### Calculated density and volume per atom of crystals of space group P3m1

For 9 crystals of space group P3m1, the density and volume per atom were calculated with PET-MAD-S 1.6, using UPET 0.3.1, and the results are collected in the following table. The column of mean atomic mass is obtained from the formula of each crystal rather than from the calculations.

```
crystal     mean atomic mass (u)  density (g/cm³)  volume per atom (Å³)
SiGe3Sn4                    90.1            5.205                28.746
Ca2PCl                      36.6            2.128                28.591
Zn3HgTe2S2                  89.5            5.807                25.596
SiGe6Sn                     72.8            5.024                24.067
Al2GaB3Sb6                  73.9            5.244                23.398
Al2GaAs3                    58.1            4.214                22.883
Ga3AsP2                     57.7            4.548                21.055
TaAl2W                     104.7           10.664                16.301
Ta2NbCrN4                   70.4            9.594                12.177
```

The density ranges from 2.128 g/cm³ for Ca2PCl to 10.664 g/cm³ for TaAl2W. Crystals with a higher density tend, on the whole, to have a higher mean atomic mass as well. Ta2NbCrN4 departs from this trend. Its density is higher than that of SiGe3Sn4 (9.594 g/cm³ against 5.205 g/cm³), yet its mean atomic mass is lower (70.4 u against 90.1 u). SiGe3Sn4 has the heavier atoms yet the lower density. This is explained by its volume per atom, 28.746 Å³ as opposed to 12.177 Å³ for Ta2NbCrN4, since density is simply the mean atomic mass over the volume per atom. Calculations such as these do not indicate whether all of the crystals can be made. Certain of them exist solely on paper.